### Calculated volume per atom, Poisson's ratio, transverse speed of sound and Young's modulus for crystals of space group C2/m that contain nitrogen

The following table covers 17 crystals of space group C2/m that contain nitrogen and gives their volume per atom, Poisson's ratio, transverse speed of sound and Young's modulus as calculated with PET-OMat-S in UPET.

\begin{tabular}{lrrrr}
\hline
crystal & volume per atom (Å³) & Poisson's ratio & transverse speed of sound (km/s) & Young's modulus (GPa) \\
\hline
HfMo2N3 & 10.707 & 0.251 & 4.1 & 439.4 \\
Ti2AlN3 & 9.311 & 0.232 & 5.9 & 420.0 \\
Zr7HfC6N2 & 12.770 & 0.206 & 4.7 & 391.2 \\
Sc5Al3N8 & 10.425 & 0.225 & 5.8 & 342.9 \\
HfTi2NbN4 & 10.527 & 0.285 & 4.0 & 339.5 \\
TaMo3N2 & 12.484 & 0.323 & 3.1 & 286.7 \\
Sc2AlIn2N5 & 11.561 & 0.241 & 4.3 & 274.4 \\
Y6ScInN8 & 14.111 & 0.224 & 4.2 & 259.0 \\
Y6ScAlN8 & 13.580 & 0.235 & 4.4 & 257.0 \\
TiW5N6 & 10.757 & 0.350 & 2.6 & 253.7 \\
Hf5SnN6 & 12.379 & 0.313 & 2.7 & 237.1 \\
Nb4C3N2 & 12.609 & 0.236 & 3.9 & 235.5 \\
Y6ScGaN8 & 13.756 & 0.252 & 4.0 & 233.6 \\
ScBiN2 & 14.342 & 0.233 & 3.3 & 212.6 \\
Fe5SnN6 & 9.191 & 0.361 & 3.1 & 185.5 \\
Nb3V2N5 & 10.229 & 0.405 & 2.7 & 153.2 \\
Zn2CdC3N6 & 11.876 & 0.363 & 2.6 & 77.9 \\
\hline
\end{tabular}

A higher transverse speed of sound usually goes with a lower Poisson's ratio in this set. HfMo2N3 and ScBiN2 go the other way. HfMo2N3 has the higher transverse speed of sound, 4.1 km/s against 3.3 km/s, and still its Poisson's ratio is higher, 0.251 against 0.233.

Calculations like these leave open whether every listed crystal can be made, and some exist only on paper.